**Crystals of space group R3m: elastic constant C12, elastic constant C44 and shear modulus**

I used UPET with PET-OMAD-S to calculate the elastic constant C12, elastic constant C44 and shear modulus of 11 crystals of space group R3m, and the table lists the results.

```
crystal       C12 (GPa)  C44 (GPa)  shear modulus (GPa)
GaBN2               174        137                  136
YScN2                99         31                   37
Mg2Zn3Te3Se2         34         16                   18
Cd5Te2Se2S           36         13                   15
Ta3Al2Si2C3         109         86                   96
Ga4InAs2N3           83         40                   39
GePb5C4              51         20                   24
Al8AsP7              53         37                   42
AlInP2               50         29                   34
PdPtTe2              86         23                   14
RbBrO3               13         13                   12
```

Among these crystals, the shear modulus reaches its maximum of 136 GPa for GaBN2 and its minimum of 12 GPa for RbBrO3. A higher shear modulus usually goes together with a higher elastic constant C44 in this table. The tendency does not hold for Mg2Zn3Te3Se2 and PdPtTe2. The shear modulus is 18 GPa for Mg2Zn3Te3Se2 and 14 GPa for PdPtTe2, so it is higher for Mg2Zn3Te3Se2, whereas the elastic constant C44 of Mg2Zn3Te3Se2 (16 GPa) is lower than that of PdPtTe2 (23 GPa). The mean shear modulus is 71 GPa for the 3 crystals that contain nitrogen and 32 GPa for the others.